The net spin moments per atom of 14 crystals of space group P4/mmm were computed at the PBEsol level with VASP 6.6.1. The table below collects the results. The geometries had been relaxed with a different method, PBE, prior to these calculations. The mean atomic mass was not a result of the calculations. It followed directly from the formula.

```
crystal        net moment per atom (μB)  mean atomic mass (u)
K2FeCuF6                          0.457                 31.16
RbYV2O6                           0.175                 37.23
Sr2ZrMnO6                         0.298                 41.74
LaV2AgO6                          0.157                 44.47
La2AlFeO6                         0.232                 45.66
SrFe2PbO6                         0.726                 50.25
LaFeSO2                           0.651                 51.76
BaCrO2                            0.000                 55.33
Mn3Fe2Ni5                         1.994                 57.00
Mn2FeCo9                          1.629                 58.01
FeCo3                             0.987                 58.16
Fe5Co2Pd3                         1.871                 71.64
MnFeCo2Ni2Pt2                     1.373                 92.02
Mn2FePt9                          1.094                160.12
```

- As a tendency, the mean atomic mass was higher for crystals with a larger net spin moment per atom.
- K2FeCuF6 and BaCrO2 did not follow this tendency. K2FeCuF6 had the larger net spin moment per atom of the two (0.457 μB against 0.000 μB), but its mean atomic mass of 31.16 u was lower than the 55.33 u of BaCrO2.
- Mn3Fe2Ni5 also departed from the tendency when compared with Mn2FePt9. Its net spin moment per atom was larger (1.994 μB against 1.094 μB), but its mean atomic mass was lower (57.00 u against 160.12 u).